## Computed interlayer binding energy and band gap for a set of sheets that contain antimony

For 9 sheets that contain antimony, the interlayer binding energy and band gap were calculated with PBE+D3(BJ), using GPAW, and are listed below.

| crystal | form | binding energy of the two layers (J/m²) | band gap (eV) |
|---|---|---|---|
| GaSbTeSe2 | parallel, Se over Te | 0.304 | 0.000 |
| InSbTe3 | parallel, Te over Sb | 0.418 | 0.000 |
| ScSbTe2Se | turned 180°, Se over Sc | 0.370 | 0.249 |
| Sb2Se3 | parallel, Se over a deeper Se | 0.410 | 0.268 |
| BiSbSe3 | turned 180°, Se over Sb | 0.382 | 0.399 |
| Sb2Te2Se | turned 180°, Se over Sb | 0.426 | 0.403 |
| SbAsTeSe2 | parallel, Se over Se | 0.242 | 0.464 |
| BiSbTe3 | turned 180°, Te over Sb | 0.425 | 0.511 |
| Sb2Te3 | parallel, Te over Te | 0.244 | 0.550 |

InSbTe3 and BiSbTe3 have nearly the same interlayer binding energy (0.418 J/m² and 0.425 J/m²) but clearly different band gaps (0.000 eV and 0.511 eV). Ordering the crystals by interlayer binding energy gives no recognisable order in the band gap.